### How crystals of four elements compare: degree of spin polarisation near the Fermi level and density of states near the Fermi level

SIESTA 5.4.2 was used to compute the degree of spin polarisation near the Fermi level and density of states near the Fermi level of 10 crystals of four elements with BLYP. The table collects the results. These calculations start from structures that were already relaxed with PBE.

```
crystal	structure	degree of spin polarisation (%)	DOS within 0.2 eV of the Fermi level (states/eV per atom)
NaMn2HO5	Cm	33.70	0.23
VPbSO2	P4/mmm	88.87	0.29
SrCaVO4	I4mm	83.36	0.31
SrHfTi2O6	R32	51.01	0.40
Sr2RuSnO6	I4/m	99.61	0.43
Fe5NiGeSn	Amm2	13.26	0.65
Mn5NiGeSn	Amm2	8.04	0.86
FeCo3Ni3Pt	P4mm	65.79	1.04
Co2NiPdPt2	C2/m	62.73	1.10
Co2PdRuGe2	P-6m2	44.55	1.22
```

There is no obvious pattern between the density of states near the Fermi level and the degree of spin polarisation near the Fermi level in these data. At the top for density of states near the Fermi level stands Co2PdRuGe2, with 1.22 states/eV per atom. At the bottom stands NaMn2HO5, with 0.23 states/eV per atom.